**Calculated formation energy and density of states near the Fermi level for crystals that contain carbon**

Calculations with PBE in Quantum ESPRESSO give the formation energy and density of states near the Fermi level shown here. The set holds 9 crystals that contain carbon.

| crystal | structure | formation energy (eV/atom) | DOS within 0.2 eV of the Fermi level (states/eV per atom) |
|---|---|---|---|
| Sr2ZrCN4 | C2/m | 0.310 | 0.446 |
| Mn6Ga2CN | P4/mmm | −0.237 | 0.751 |
| Nb4BTe2C | P-3m1 | −0.453 | 0.491 |
| HfMoC2 | R-3m | −0.505 | 0.323 |
| TaW2CN2 | Amm2 | −0.505 | 0.335 |
| TiNbAlC | P6_3mc | −0.692 | 0.349 |
| Nb3CN2 | P-6m2 | −0.878 | 0.415 |
| Hf4NbC5 | R-3m | −0.930 | 0.231 |
| Hf2CN | C2/m | −1.422 | 0.229 |

Look at density of states near the Fermi level and formation energy side by side. A higher density of states near the Fermi level usually comes with a higher formation energy. One exception is Nb3CN2 compared with HfMoC2. The density of states near the Fermi level of Nb3CN2 is higher (0.415 states/eV per atom against 0.323 states/eV per atom). Its formation energy, −0.878 eV/atom, is still lower than the −0.505 eV/atom of HfMoC2.